**Mean nearest-neighbour distance, band gap and effective electron mass of crystals that contain phosphorus**

Below are calculated values of the mean nearest-neighbour distance, band gap and effective electron mass for 13 crystals that contain phosphorus, obtained with r2SCAN+D4 in the unnamed plane-wave code. Unlike the other columns, the mean atomic mass comes straight from the chemical formula and was not calculated.

```
crystal             mean nearest-neighbour distance (Å)  band gap (eV)  mean atomic mass (u)  electron mass (mₑ)
Ba2Sr2P2O (I4/mmm)                               2.8056          0.916                 75.41                0.27
AlGa3As2P2 (P-1)                                 2.3509          0.700                 55.99                0.24
RbPF6 (R-3)                                      1.7817          8.664                 28.80                0.57
AlGa2AsP2 (P3m1)                                 2.3718          1.601                 50.55                0.37
In3AsP2 (I-4m2)                                  2.5687          0.739                 80.22                0.05
Al2In3P5 (I-4m2)                                 2.4588          1.661                 55.33                0.25
In5As2P3 (R3m)                                   2.5664          0.607                 81.69                0.05
Al2In4SbAs3P2 (P1)                               2.4853          0.812                 76.81                0.11
B2PN (Amm2)                                      1.5778          1.146                 16.65                0.48
Al2AsP (P2_1/m)                                  2.3636          0.604                 39.96                0.22
AgBiPI (R3m)                                     2.8336          0.319                118.68                0.27
B3PN2 (Cmc2_1)                                   1.6529          3.338                 15.24                0.38
BiSbAsPO8 (Pm)                                   1.6885          3.994                 47.05                0.85
```

As a rule, though not in every case, the crystals with a larger mean nearest-neighbour distance are also those with a higher mean atomic mass. Ba2Sr2P2O and In5As2P3 run against this tendency. Although the mean nearest-neighbour distance of Ba2Sr2P2O is larger, 2.8056 Å as against 2.5664 Å, its mean atomic mass (75.41 u) is lower than that of In5As2P3 (81.69 u). A similar mean nearest-neighbour distance, 2.8056 Å for Ba2Sr2P2O and 2.8336 Å for AgBiPI, does not mean a similar mean atomic mass here: the values are 75.41 u and 118.68 u.

Calculations of this kind do not show whether all of these crystals can be made, and some of them exist only on paper.